**Computed lattice parameter c, band gap, density and volume per atom for a set of crystals of space group Pmn2_1**

The entries of the following table give the lattice parameter c, band gap, density and volume per atom of 8 crystals of space group Pmn2_1, as computed with PW91 in SIESTA.

| crystal | c (Å) | band gap (eV) | density (g/cm³) | volume per atom (Å³) |
|---|---|---|---|---|
| MgZnTe2 | 7.36 | 1.64 | 4.4 | 32.50 |
| YTi2AgO6 | 5.38 | 1.50 | 5.6 | 11.54 |
| YTi2AuO6 | 5.47 | 1.31 | 6.5 | 12.20 |
| YTi2CuO6 | 5.27 | 0.91 | 5.0 | 11.42 |
| ZrTiGe2 | 5.32 | 0.00 | 6.6 | 17.85 |
| Al2CoNi | 4.98 | 0.00 | 5.8 | 12.21 |
| Pt2SiGe | 6.11 | 0.00 | 12.4 | 16.38 |
| CoNiGe2 | 5.95 | 0.00 | 8.0 | 13.59 |

On the whole, the density runs against the band gap, with crystals of larger band gap mostly showing a lower density. The trend does not hold for every pair. For YTi2AgO6 the band gap is 1.50 eV, larger than the 0.91 eV of YTi2CuO6, but the density of YTi2AgO6 is 5.6 g/cm³, which is higher than the 5.0 g/cm³ found for YTi2CuO6. With PW91, calculated band gaps tend to come out smaller than measured band gaps. Calculations of this kind do not show whether all of these crystals can actually be made, and some of them exist only on paper.